### Band gap, formation energy and lattice parameter c across crystals of space group P2_1/m that contain rubidium

The table lists band gap, formation energy and lattice parameter c for 8 crystals of space group P2_1/m that contain rubidium, calculated at the PBEsol level with VASP.

```
crystal    band gap (eV)  formation energy (eV/atom)    c (Å)
RbY2AgF8            2.74                     −3.3632  11.4840
Rb2AgPO4            2.15                     −1.8649   7.8381
RbSnCl3             2.75                     −1.4437   8.1426
Rb2AgAsO4           1.41                     −1.3740   8.0491
RbGeCl3             3.53                     −1.3516   7.9033
Rb2AgSbO4           1.04                     −1.2545   8.6211
RbHfAgTe3           0.15                     −0.7529  10.7956
CsRb                0.00                     −0.0074   9.1780
```

The formation energy is highest for CsRb, at −0.0074 eV/atom, and lowest for RbY2AgF8, at −3.3632 eV/atom. Where the formation energy is higher, the band gap is usually smaller. Counter to this, the band gap of RbGeCl3 (3.53 eV) is larger than that of Rb2AgPO4 (2.15 eV), although RbGeCl3 has the higher formation energy (−1.3516 eV/atom against −1.8649 eV/atom). Rb2AgAsO4 and RbGeCl3 match closely in formation energy, at −1.3740 eV/atom and −1.3516 eV/atom, yet their band gaps are 1.41 eV and 3.53 eV.

With PBEsol, calculated band gaps usually come out smaller than measured.